The table below lists the mean nearest-neighbour distance, band gap, surface energy and maximum atomic spin moment of 7 films with (110) faces that contain oxygen, calculated with r2SCAN in the unnamed code.

| crystal | crystal structure | film | mean nearest-neighbour distance (Å) | band gap (eV) | surface energy (J/m²) | max. spin moment of an atom (μB) |
|---|---|---|---|---|---|---|
| MgVO3(110) | Cmcm | 14.0 Å | 1.793 | 1.36 | 1.3 | 0.790 |
| NiAsO4(110) | I4_1md | 13.2 Å | 1.802 | 0.15 | 0.8 | 1.004 |
| VO2(110) | rutile | 9.6 Å | 1.847 | 0.00 | 0.6 | 1.382 |
| NbVO4(110) | I4_1md | 7.0 Å | 1.898 | 0.47 | 1.1 | 1.469 |
| NiMoO4(110) | Cmcm | 4.7 Å | 1.829 | 1.34 | 0.7 | 1.628 |
| NiWO4(110) | P2/c | 10.6 Å | 1.864 | 1.62 | 1.0 | 1.666 |
| Ba2FeBiO6(110) | Fm-3m | 11.7 Å | 2.061 | 0.00 | 0.8 | 2.871 |

Of all the crystals listed, Ba2FeBiO6(110) comes out with the largest mean nearest-neighbour distance (2.061 Å), while MgVO3(110) has the smallest (1.793 Å). A larger mean nearest-neighbour distance tends to come with a larger maximum atomic spin moment in this table. VO2(110) and NiMoO4(110) go against this: VO2(110) has a mean nearest-neighbour distance of 1.847 Å and NiMoO4(110) one of 1.829 Å, but the maximum atomic spin moment is 1.382 μB for VO2(110) and 1.628 μB for NiMoO4(110), so that of VO2(110) is smaller.